# Calculated band gaps for crystals that contain aluminium

PySCF calculations at the LDA level gave the band gaps of the 11 crystals that contain aluminium listed here. All calculations use structures relaxed earlier with PBE. Mean atomic mass comes from the formula, not from the calculations.

| crystal | band gap (eV) | mean atomic mass (u) |
|---|---|---|
| AlBN2 (P3m1) | 3.94 | 16 |
| K2AlAgCl6 (Fm-3m) | 1.67 | 43 |
| Al8GaInP10 (Pm) | 1.30 | 36 |
| Al5Sb2As2P (C2) | 1.26 | 56 |
| AlSb (zinc blende) | 1.18 | 74 |
| AlGa5P6 (P3m1) | 1.18 | 47 |
| TiAl2PbO6 (R32) | 0.89 | 41 |
| AlInSbAs (P222_1) | 0.00 | 85 |
| Al3In3Sb2AsP3 (Pmm2) | 0.00 | 70 |
| AlGa2SbP2 (P3m1) | 0.00 | 58 |
| AlGaBi2 (P3m1) | 0.00 | 129 |

Averaged over the 5 crystals that contain antimony, the band gap is 0.49 eV. The remaining crystals average 1.50 eV. As a rule, a larger band gap goes with a lower mean atomic mass in this table. Compare Al5Sb2As2P and TiAl2PbO6: the band gap is 1.26 eV against 0.89 eV, the mean atomic mass 56 u against 41 u, so Al5Sb2As2P combines a larger band gap with a mean atomic mass that is higher.